Below are 8 crystals that contain oxygen. We calculated their band gap, maximum atomic spin moment and effective electron mass with r2SCAN, using the unnamed code. Structure relaxation was a separate step. It used another method, PBE. The mean atomic mass does not come from the calculations. You can get it from the formula alone.

```
crystal            band gap (eV)  max. spin moment of an atom (μB)  mean atomic mass (u)  electron mass (mₑ)
Hf11VO24 (Pmm2)            0.921                             0.778                 66.62                 3.5
HfCoO3 (R-3)               1.428                             2.579                 57.08                 2.4
TaVO4 (Cmc2_1)             1.208                             1.570                 49.31                 1.7
Rb3KNi2O4 (Amm2)           1.819                             1.280                 47.69                 7.3
GdSc2InO6 (P-3m1)          2.517                             6.794                 45.80                 0.7
CaMnO2 (I4_1/amd)          2.340                             4.274                 31.75                 1.0
NaFeAsO4 (Pnma)            0.468                             3.428                 31.11                 0.4
MgCoO2 (Pmn2_1)            0.935                             2.451                 28.81                 0.3
```

Rb3KNi2O4 has the largest effective electron mass in the table, with 7.3 mₑ. MgCoO2 has the smallest effective electron mass, with 0.3 mₑ. As a rule, a larger effective electron mass comes with a higher mean atomic mass. There may be exceptions. Take Rb3KNi2O4 and HfCoO3. The effective electron mass of Rb3KNi2O4 is larger (7.3 mₑ vs. 2.4 mₑ), but its mean atomic mass is lower (47.69 u vs. 57.08 u). This goes against the trend.